## Crystals of 5 elements: formation energy, density and mean nearest-neighbour distance

Calculations with SevenNet-l3i5 in SevenNet supplied the formation energy, density and mean nearest-neighbour distance shown for the 13 crystals of 5 elements in this table.

| crystal | formation energy (eV/atom) | density (g/cm³) | mean nearest-neighbour distance (Å) |
|---|---|---|---|
| LaTaSiGeO8 (I-4m2) | −2.55 | 6.019 | 1.8036 |
| Hf2Si4SnPbO16 (Imm2) | −2.35 | 6.977 | 1.8487 |
| KSrCO3F (P-6m2) | −2.46 | 2.917 | 1.8490 |
| BaSrZrTiO6 (Pmm2) | −3.16 | 5.425 | 2.1269 |
| SrZrTiSnO6 (F-43m) | −2.70 | 5.447 | 2.1627 |
| SrHfTiPbO6 (Pmmm) | −2.83 | 7.684 | 2.1665 |
| BaSrCa2Nb4O12 (I4mm) | −2.71 | 5.240 | 2.1702 |
| SrCaSnPbO6 (I-4) | −1.92 | 6.449 | 2.1850 |
| Ba3ZrNbSnO9 (Amm2) | −2.72 | 6.365 | 2.2571 |
| Ga5InSb3AsP2 (Cm) | −0.23 | 5.075 | 2.4962 |
| Zn2Co2Ru2SiGe (P-4m2) | −0.22 | 9.062 | 2.5281 |
| Na4Zn4Sb2AsP (I4mm) | −0.36 | 4.333 | 2.7664 |
| Ba5SrGaBiO2 (Pmm2) | −1.38 | 5.416 | 2.9399 |

- Plotted against each other, the mean nearest-neighbour distance and the density of these crystals scatter without a clear trend.
- Of the crystals in the table, Zn2Co2Ru2SiGe has the highest density, at 9.062 g/cm³, and KSrCO3F has the lowest, at 2.917 g/cm³.
- A mean density of 7.353 g/cm³ is found for the 3 crystals that contain silicon, compared with 5.435 g/cm³ for all other entries.
- With a mean nearest-neighbour distance of 2.4962 Å for Ga5InSb3AsP2 and 2.5281 Å for Zn2Co2Ru2SiGe, the two are close in this respect, whereas the density is 5.075 g/cm³ for Ga5InSb3AsP2 and 9.062 g/cm³ for Zn2Co2Ru2SiGe.